Calculated ionisation energy, minimum direct gap and electron affinity of films that contain tellurium

The entries in the table are the ionisation energy, minimum direct gap and electron affinity of 14 films that contain tellurium, computed with PBEsol in VASP.

<table>
<tr><th>crystal</th><th>crystal structure</th><th>film</th><th>ionisation energy (eV)</th><th>minimum direct gap (eV)</th><th>electron affinity (eV)</th></tr>
<tr><td>NbBiTe4(100)</td><td>Pmn2_1</td><td>3.8 Å</td><td>5.5</td><td>1.55</td><td>4.0</td></tr>
<tr><td>PbTe(110)</td><td>rock salt</td><td>4.6 Å</td><td>4.7</td><td>1.20</td><td>3.6</td></tr>
<tr><td>ZnTe(10-10)</td><td>–</td><td>7 Å, Te at the surface</td><td>5.2</td><td>1.77</td><td>3.4</td></tr>
<tr><td>BeTe(110)</td><td>–</td><td>12 Å, Te at the surface</td><td>5.2</td><td>2.09</td><td>3.7</td></tr>
<tr><td>SiTe2(110)</td><td>I-42d</td><td>15.5 Å</td><td>5.4</td><td>1.00</td><td>4.5</td></tr>
<tr><td>Ge2TeS(010)</td><td>Cm</td><td>10.0 Å</td><td>4.7</td><td>0.66</td><td>4.2</td></tr>
<tr><td>Ag6TeO6(11-20)</td><td>R-3</td><td>10.3 Å</td><td>5.1</td><td>0.46</td><td>4.9</td></tr>
<tr><td>BaTe3(100)</td><td>P-42_1m</td><td>7.9 Å</td><td>5.2</td><td>1.05</td><td>4.2</td></tr>
<tr><td>CaPbTeSe(11-20)</td><td>–</td><td>9 Å, Se at the surface</td><td>4.6</td><td>1.64</td><td>3.1</td></tr>
<tr><td>ZnCdTe2(11-20)</td><td>R3m</td><td>6.6 Å</td><td>5.2</td><td>1.62</td><td>3.7</td></tr>
<tr><td>Zn4CdTe5(11-20)</td><td>R3m</td><td>6.5 Å</td><td>5.2</td><td>1.73</td><td>3.7</td></tr>
<tr><td>Mg2Zn3Te5(010)</td><td>R3m</td><td>6.6 Å</td><td>5.5</td><td>2.10</td><td>3.5</td></tr>
<tr><td>Cs2RbIn3Te6(101)</td><td>–</td><td>8 Å, Cs at the surface</td><td>4.4</td><td>1.53</td><td>3.1</td></tr>
<tr><td>NaSbTeSe(11-20)</td><td>R3m</td><td>10.6 Å</td><td>4.6</td><td>0.83</td><td>3.8</td></tr>
</table>

The electron affinity and the minimum direct gap run roughly against each other: a larger electron affinity usually comes with a smaller minimum direct gap. BeTe(110) and Cs2RbIn3Te6(101) go against this trend. BeTe(110) has the larger electron affinity of the two (3.7 eV against 3.1 eV), yet its minimum direct gap, 2.09 eV, is larger than that of Cs2RbIn3Te6(101), 1.53 eV.